Calculations with PET-OMat-S+D3(BJ) in UPET were carried out for 14 crystals of space group P3m1 that contain sulfur. The table lists the resulting mean nearest-neighbour distance, Poisson's ratio and elastic constant C11.

| crystal | mean nearest-neighbour distance (Å) | Poisson's ratio | C11 (GPa) |
|---|---|---|---|
| Pt4SeS7 | 2.3992 | 0.205 | 206 |
| ZrTiSe2S2 | 2.5308 | 0.225 | 116 |
| Mo4Te3Se4S | 2.5577 | 0.253 | 160 |
| PtSn2SeS5 | 2.5390 | 0.256 | 141 |
| HfTiS4 | 2.4783 | 0.257 | 132 |
| TiSn2Se5S | 2.6400 | 0.265 | 108 |
| HfSnS4 | 2.5581 | 0.265 | 138 |
| Sn3Se5S | 2.7058 | 0.274 | 107 |
| In8Te4Se3S | 2.7398 | 0.283 | 55 |
| SiSeS | 2.3686 | 0.284 | 158 |
| GaIn3Te2S2 | 2.6538 | 0.285 | 64 |
| GeSn4Se5S5 | 2.6206 | 0.286 | 113 |
| Zn6Te2Se3S | 2.4548 | 0.318 | 94 |
| Hg2TeS | 2.6330 | 0.406 | 58 |

The Poisson's ratio ranged from 0.205 for Pt4SeS7 to 0.406 for Hg2TeS. Crystals with a higher elastic constant C11 generally had a lower Poisson's ratio.

Against the tendency, SiSeS shows a higher elastic constant C11 than ZrTiSe2S2 (158 GPa vs. 116 GPa), while its Poisson's ratio is higher (0.284 vs. 0.225). Averaged over the 5 crystals that contain tellurium, the Poisson's ratio was 0.309. For the rest it was 0.257.